The following table contains Fermi velocities for 12 crystals that contain molybdenum. The values were calculated with GPAW at the PBEsol level. Structural relaxation was carried out in advance with r2SCAN. Mean atomic masses are obtained from the formulas alone and were not calculated.

```
crystal     structure  mean Fermi velocity (×10⁵ m/s)  mean atomic mass (u)
GaMo             Cmcm                           3.667                    83
WMoSiC           Pmm2                           3.852                    80
MoSiC2           P3m1                           3.348                    37
CuIrWMo          Pmm2                           4.106                   134
TiCuMo   half-Heusler                           1.785                    69
TiMoSi   half-Heusler                           2.207                    57
TaWMo2           P2/m                           7.367                   139
TiAlMo   half-Heusler                           2.242                    57
MoB2           P6/mmm                           6.453                    39
MoB              Cmcm                           5.670                    53
MoP              Cmcm                           5.007                    63
MoC              Cmcm                           5.811                    54
```

Within this set of crystals, the Fermi velocity shows no evident dependence on the mean atomic mass. The highest Fermi velocity in the table is found for TaWMo2 (7.367 ×10⁵ m/s), the lowest for TiCuMo (1.785 ×10⁵ m/s). When the 3 crystals that contain titanium are taken separately, their mean Fermi velocity is 2.078 ×10⁵ m/s, against 5.031 ×10⁵ m/s for all others.